The table lists the mean nearest-neighbour distance, electron affinity, ionisation energy and effective hole mass of 9 single layers, calculated with PBEsol in GPAW.

```
crystal   mean nearest-neighbour distance (Å)  electron affinity (eV)  ionisation energy (eV)  hole mass (mₑ)
SnO2                                   2.0956                     5.6                     8.4            3.54
AsCl3                                  2.4946                     4.3                     7.2            2.72
InSiTeS2                               2.3211                     4.3                     5.8            0.58
Ga2TeSe                                2.5044                     3.9                     5.6            0.18
GeSnO2                                 1.9890                     3.0                     5.5            1.34
W3Se2S4                                2.4251                     3.6                     5.5            0.44
GaInTe2                                2.6733                     3.9                     5.4            0.23
AlInSe2                                2.5042                     3.6                     5.1            3.11
Pb8Se5S3                               2.7388                     3.2                     4.4            0.13
```

Among these crystals, the electron affinity is largest for SnO2 and smallest for GeSnO2, at 5.6 eV and 3.0 eV respectively. There is a tendency for a higher ionisation energy to go with a larger electron affinity. One counterexample is GeSnO2, whose ionisation energy of 5.5 eV is higher than that of AlInSe2 (5.1 eV), although its electron affinity, 3.0 eV, is smaller than the 3.6 eV of AlInSe2.